### Computed mean nearest-neighbour distance and formation energy for crystals of three elements

The table lists 10 crystals of three elements with their mean nearest-neighbour distance and formation energy. All values were calculated with PBEsol in VASP.

```
crystal,mean nearest-neighbour distance (Å),formation energy (eV/atom)
Mg2SiO4 (Pbam),1.869,-2.809
CsCrF3 (C2/m),2.143,-2.396
Zr5HfN6 (Pmmm),2.262,-1.972
Ta2SN (Amm2),2.161,-0.693
Zn5HgS6 (P3m1),2.333,-0.686
HfSiSe4 (P-4m2),2.527,-0.514
HfNbAl6 (C2/m),2.720,-0.410
ZnInPt (Imma),2.720,-0.346
CoWMo2 (C2/m),2.557,0.175
CuAgRu (I4mm),2.614,0.387
```

With almost equal mean nearest-neighbour distances (2.143 Å and 2.161 Å), CsCrF3 and Ta2SN still differ clearly in formation energy: -2.396 eV/atom against -0.693 eV/atom. Crystals with a larger mean nearest-neighbour distance mostly have a higher formation energy as well. An exception to the trend: HfNbAl6 has a larger mean nearest-neighbour distance than CoWMo2 (2.720 Å against 2.557 Å), but a lower formation energy (-0.410 eV/atom against 0.175 eV/atom).